We calculated the surface energy and work function of 7 films that contain carbon with PBEsol, using GPAW, and collected the results in the table.

\begin{tabular}{lrrrr}
\hline
crystal & crystal structure & film & surface energy (J/m²) & work function (eV) \\
\hline
Ti3CN2(001) & I4/mmm & 12.7 Å & 1.3 & 3.005 \\
Hf6C5(110) & C2/m & 4.7 Å & 3.1 & 3.119 \\
LuC2(100) & I4/mmm & 3.5 Å & 1.2 & 3.859 \\
TiNbC2(110) & P4/mmm & 8.8 Å & 1.7 & 3.953 \\
NbC(110) & zinc blende & 5.1 Å & 2.2 & 3.963 \\
Ti2SiC(100) & Imm2 & 8.8 Å & 2.2 & 4.140 \\
Si2Ge5C(11-20) & P3m1 & 5.7 Å & 0.6 & 4.724 \\
\hline
\end{tabular}

The surface energy does not follow the work function in any clear way here. Start with the extremes: the work function is largest for Si2Ge5C(11-20), at 4.724 eV, and smallest for Ti3CN2(001), at 3.005 eV.